## Calculated layer spacing, density of states near the Fermi level, band gap and energy above the bulk of sheets that contain iodine

The table lists the layer spacing, density of states near the Fermi level, band gap and energy above the bulk of 7 sheets that contain iodine, calculated with PBE+D3(BJ) in VASP 6.6.1.

```
crystal	form	layer spacing (Å)	DOS within 0.2 eV of the Fermi level (states/eV per atom)	band gap (eV)	energy above the bulk (J/m²)
ScPd5I2	2 layers	9.75	0.5	0.000	0.62
MoAsI	2 layers	6.42	0.6	0.000	1.17
PtPI	4 layers	5.31	0.4	0.000	0.78
MoPI	5 layers	6.20	0.3	0.000	1.32
Ti5AlI2	2 layers	11.06	1.0	0.000	0.44
La2TeI2	2 layers	10.88	0.5	0.000	0.26
LaCeTeI2	2 layers	10.95	1.4	0.000	0.25
```

- Among these crystals, the layer spacing is largest for Ti5AlI2 (11.06 Å) and smallest for PtPI (5.31 Å).
- Crystals with a larger layer spacing tend to have a higher density of states near the Fermi level as well.
- Compared with MoAsI, La2TeI2 has a larger layer spacing (10.88 Å against 6.42 Å) but a lower density of states near the Fermi level (0.5 states/eV per atom against 0.6 states/eV per atom), contrary to the trend.